Calculated volume per atom and density for crystals of space group Pmmm

For 13 crystals of space group Pmmm, we calculated the volume per atom and density with PBE, using GPAW. The results are collected in the table that follows. Only the mean atomic mass does not come from the calculations, since it is determined by the formula.

\begin{tabular}{lrrr}
\hline
crystal & mean atomic mass (u) & volume per atom (Å³) & density (g/cm³) \\
\hline
Cs2Sn2Br3Cl3 & 84.9 & 38.085 & 3.70 \\
CsSnI2Cl & 108.2 & 43.907 & 4.09 \\
CsGeI2Cl & 99.0 & 39.121 & 4.20 \\
CsPbI2Cl & 125.9 & 45.564 & 4.59 \\
Zr3HfS8 & 59.1 & 20.355 & 4.82 \\
Zr2TiVSi4 & 49.2 & 15.952 & 5.12 \\
Cd3CS & 76.3 & 20.695 & 6.12 \\
W3MoO12 & 52.5 & 13.979 & 6.23 \\
Cu3GeTe & 78.2 & 19.657 & 6.60 \\
Ti3TaSi2Ge2 & 65.7 & 15.767 & 6.92 \\
Cu3TeC & 66.0 & 15.678 & 7.00 \\
HfTiW2O8 & 60.2 & 11.695 & 8.54 \\
Co2NiPt & 92.9 & 12.313 & 12.53 \\
\hline
\end{tabular}

- The density ranges from 3.70 g/cm³ for Cs2Sn2Br3Cl3 up to 12.53 g/cm³ for Co2NiPt.
- On the whole, the density and the volume per atom move in opposite directions: where the density is higher, the volume per atom is usually smaller.
- One exception is CsPbI2Cl. Its density of 4.59 g/cm³ is higher than the 3.70 g/cm³ of Cs2Sn2Br3Cl3, but its volume per atom, at 45.564 Å³, is larger than that of Cs2Sn2Br3Cl3, at 38.085 Å³.
- Why is CsPbI2Cl denser than Cs2Sn2Br3Cl3 despite its larger volume per atom? The difference in average atomic mass, 125.9 u against 84.9 u, accounts for it fully.
- Consider CsGeI2Cl 4.20 g/cm³, CsSnI2Cl 4.09 g/cm³, CsPbI2Cl 4.59 g/cm³. As one element moves down its group, the density goes up at some steps and down at others.

One limitation applies throughout: calculations like these do not establish that each crystal can be made, and some are purely hypothetical.